**Crystals that contain nitrogen: density, volume per atom and density of states near the Fermi level**

We calculate the density, volume per atom and density of states near the Fermi level of 11 crystals that contain nitrogen. We use PBE and run the calculations in Quantum ESPRESSO 7.5. The table below shows the results. The formula fixes the mean atomic mass. The calculations do not produce it.

| crystal | structure | density (g/cm³) | volume per atom (Å³) | mean atomic mass (u) | DOS within 0.2 eV of the Fermi level (states/eV per atom) |
|---|---|---|---|---|---|
| HfTi3N4 | Cmmm | 7.7 | 10.2 | 47.3 | 0.43 |
| Nb2VCN2 | P-6m2 | 7.4 | 10.4 | 46.1 | 0.43 |
| Nb2CN | P4/nmm | 8.0 | 11.0 | 53.0 | 0.43 |
| Zr2HfTi2N5 | C2/m | 7.9 | 11.1 | 52.7 | 0.40 |
| CrWSiN | Pmm2 | 9.7 | 11.9 | 69.5 | 0.55 |
| Zr4HfCN4 | R3m | 8.3 | 12.2 | 61.1 | 0.32 |
| TiSnN2 | R-3m | 6.5 | 12.5 | 48.6 | 0.17 |
| ZrW3N4 | P3m1 | 11.4 | 12.7 | 87.3 | 0.60 |
| LaNiBN | P4/nmm | 7.0 | 13.1 | 55.6 | 0.45 |
| Ta2CN | P3m1 | 11.8 | 13.6 | 97.0 | 0.59 |
| Ga3AsN2 | P3m1 | 5.7 | 15.3 | 52.0 | 0.13 |

- The density of states near the Fermi level of ZrW3N4 is 0.60 states/eV per atom. This is the highest value here. The lowest value belongs to Ga3AsN2, at 0.13 states/eV per atom.
- The table shows a trend. The density of states near the Fermi level is usually higher in crystals whose density is higher.
- An exception is Zr4HfCN4 against LaNiBN. Its density is higher (8.3 g/cm³ against 7.0 g/cm³), yet its density of states near the Fermi level is lower (0.32 states/eV per atom against 0.45 states/eV per atom).

PBE usually gives volumes slightly larger than measured ones. So its densities come out slightly too low.